This table holds mean nearest-neighbour distance and density of 14 crystals of space group R-3m that contain platinum, each computed with SevenNet-l3i5 using SevenNet.

| crystal | mean nearest-neighbour distance (Å) | density (g/cm³) |
|---|---|---|
| CoPtO2 | 1.94 | 11.2 |
| MgPtO2 | 1.95 | 8.9 |
| Ni3Pt | 2.51 | 12.3 |
| Cu4Pt | 2.57 | 11.5 |
| Al3Pt2 | 2.60 | 10.1 |
| PtTe | 2.63 | 11.3 |
| CuPt | 2.67 | 15.3 |
| NiPt4 | 2.67 | 18.9 |
| In2AuPtGe2 | 2.72 | 9.6 |
| HgPt6Sn | 2.75 | 18.2 |
| PtRh | 2.76 | 16.5 |
| PtW | 2.81 | 19.9 |
| AgPt | 2.83 | 15.2 |
| AuPt | 2.86 | 19.4 |

Of all entries, PtW has the highest density at 19.9 g/cm³, while MgPtO2 has the lowest at 8.9 g/cm³. The mean nearest-neighbour distance and the density tend to rise together, with some exceptions. In2AuPtGe2 and Ni3Pt run against this: In2AuPtGe2 has the larger mean nearest-neighbour distance (2.72 Å against 2.51 Å), yet its density is lower, 9.6 g/cm³ against 12.3 g/cm³. A further exception: AgPt has the larger mean nearest-neighbour distance (2.83 Å against 2.67 Å), yet its density is lower than that of NiPt4 (15.2 g/cm³ against 18.9 g/cm³). Going down the group in CuPt 15.3 g/cm³, AgPt 15.2 g/cm³, AuPt 19.4 g/cm³, the density does not move in one direction throughout. PtW and AgPt have nearly the same mean nearest-neighbour distance (2.81 Å and 2.83 Å), but their density differs clearly: 19.9 g/cm³ against 15.2 g/cm³.